The band gaps tabulated here were calculated for 11 crystals of space group I-4m2. The calculations used PBEsol and were run in GPAW 26.7.0. Note on method: the structures were relaxed with r2SCAN ahead of, and independently of, the calculations reported here. The mean atomic mass is not a calculated result but follows directly from the chemical formula.

```
crystal      mean atomic mass (u)  band gap (eV)
GaIn2As2N                      77           0.00
LaNbSi2O8                      35           2.27
In3P2N                         70           0.00
SnBi2Se4                      122           0.00
Si2Sn                          58           0.24
Sc2GeTe2Se2                    82           0.36
Al2InAsP2                      51           1.44
GaPbBiTe4                     142           0.00
YNbSi2O8                       30           2.66
SnAs2Se4                       83           0.00
Al2BAsP2                       34           0.69
```

Crystals with a higher mean atomic mass tend, on the whole, to have a smaller band gap. An exception is Sc2GeTe2Se2 compared with In3P2N: although the mean atomic mass of Sc2GeTe2Se2 is higher (82 u against 70 u), its band gap is larger (0.36 eV against 0.00 eV). Among the crystals that contain silicon, 3 in all, the mean band gap comes to 1.72 eV, whereas the other entries give a mean of 0.31 eV.